We ran PBE calculations in the unnamed plane-wave code for 10 indium-doped crystals. The table shows the resulting change in volume per atom, density of states near the Fermi level, distance to the site's neighbours and substitution energy.

```
crystal     crystal structure                      defect  change in volume (%)  DOS within 0.4 eV of the Fermi level (states/eV per atom)  mean distance to neighbours (Å)  substitution energy (eV)
TaSiC2                   P3m1  In-doped, cell of 48 atoms                   1.9                                                      0.223                           2.1837                       2.7
TiMoN2               P6_3/mmc  In-doped, cell of 32 atoms                   1.9                                                      0.536                           2.2932                       4.0
ReMoTe2S2                Imm2  In-doped, cell of 24 atoms                   7.1                                                      0.415                           2.6772                       1.7
TiSi                     Pnma  In-doped, cell of 32 atoms                   2.4                                                      0.456                           2.7160                       2.3
Pt3IrSi4                   Pm  In-doped, cell of 32 atoms                   1.9                                                      0.234                           2.7414                       1.0
TiTaNbSi6                  P2  In-doped, cell of 36 atoms                   1.9                                                      0.293                           2.7871                       1.9
TiNiSi2                  Pmmm  In-doped, cell of 32 atoms                   2.8                                                      0.542                           2.8066                       1.1
SrAl2GaSi               P-3m1  In-doped, cell of 40 atoms                   1.1                                                      0.313                           2.8074                       0.4
Ti3VSi2Ge2               Pmmm  In-doped, cell of 32 atoms                   1.2                                                      0.705                           2.8398                       1.3
ZnAg6Si                  Pmm2  In-doped, cell of 32 atoms                   2.0                                                      0.286                           2.9665                       0.2
```

The highest substitution energy in the table belongs to In-doped TiMoN2, at 4.0 eV. The lowest belongs to In-doped ZnAg6Si, at 0.2 eV. In this table, the substitution energy tends to drop as the distance to the site's neighbours rises. In-doped Ti3VSi2Ge2 breaks the pattern when set beside In-doped Pt3IrSi4. Its distance to the site's neighbours is larger (2.8398 Å against 2.7414 Å). Its substitution energy, however, is higher (1.3 eV against 1.0 eV).

The defects are neutral. Their energies are for atoms exchanged with the pure elements.